The minimum optical phonon frequency and Young's modulus shown here were calculated for 17 crystals of space group Cm with UPET 0.3.1 at the PET-OMAD-S level. The mean atomic masses were not computed but derived from the formulas.

```
crystal,mean atomic mass (u),min. optical phonon at Γ (cm⁻¹),Young's modulus (GPa)
Zr2HfMoC4,63.12,126.31,384
Y2ScInN4,49.20,111.97,246
Sc3Al2InN6,32.31,98.43,151
TiTa5Si3C3,89.41,81.80,193
Zn5SeS4,53.41,64.69,84
Sc3SbTe5Se,97.36,51.55,45
Ga3In3As2P4,68.95,51.37,85
Sn4Te2SeS5,80.78,50.19,48
In4AsP3,78.39,49.18,77
AlGa7As5P3,61.41,47.28,99
Si2Ge3C,47.68,44.65,112
Cu2HgPbSeS3,88.75,42.68,51
Al2In6AsN7,57.24,38.03,119
GaInSb2,107.02,32.58,57
AlGa2In3Sb6,103.45,31.31,56
Ga3In3Sb4As2,99.21,29.68,59
In5Bi2AsP2,112.89,28.06,52
```

For most crystals, the higher the mean atomic mass, the lower the Young's modulus. TiTa5Si3C3 and Zn5SeS4 go against this. TiTa5Si3C3 has the higher mean atomic mass (89.41 u against 53.41 u), yet its Young's modulus, 193 GPa, is higher than that of Zn5SeS4, 84 GPa.